Point defects in crystals that contain selenium and their computed maximum atomic spin moment and maximum gap near the Fermi level

The values of maximum atomic spin moment and maximum gap near the Fermi level below were calculated, not measured. They cover 8 point defects in crystals that contain selenium and were obtained with PBE in GPAW.

```
crystal     crystal structure                             defect  max. spin moment of an atom (μB)  max. gap near the Fermi level (eV)
MgZnSeS                  P3m1                           8.33% Fe                               3.2                                0.56
NaBiTeSe                 P3m1         Co-doped, cell of 32 atoms                               2.0                                0.30
Ga2HgSe4                  I-4                             25% Ti                               0.6                                1.02
W2MoSe3S3                   –                     11.1% I, sheet                               0.6                                1.01
Mg2Zn4SeS5               P3m1         As-doped, cell of 36 atoms                               0.2                                1.40
BaHgGeSe4                Ama2          B-doped, cell of 28 atoms                               0.2                                1.09
MoSeS                       –                     12.5% P, sheet                               0.1                                1.21
Al2SeS                      –  Br-doped, sheet, cell of 36 atoms                               0.0                                1.85
```

The maximum atomic spin moment and the maximum gap near the Fermi level tend to move in opposite directions. The tendency does not hold for MgZnSeS with 8.33% Fe and Co-doped NaBiTeSe. MgZnSeS with 8.33% Fe has a larger maximum atomic spin moment (3.2 μB vs. 2.0 μB). Its maximum gap near the Fermi level is nonetheless larger (0.56 eV vs. 0.30 eV). The maximum atomic spin moment ranges from 0.0 μB for Br-doped Al2SeS to 3.2 μB for MgZnSeS with 8.33% Fe.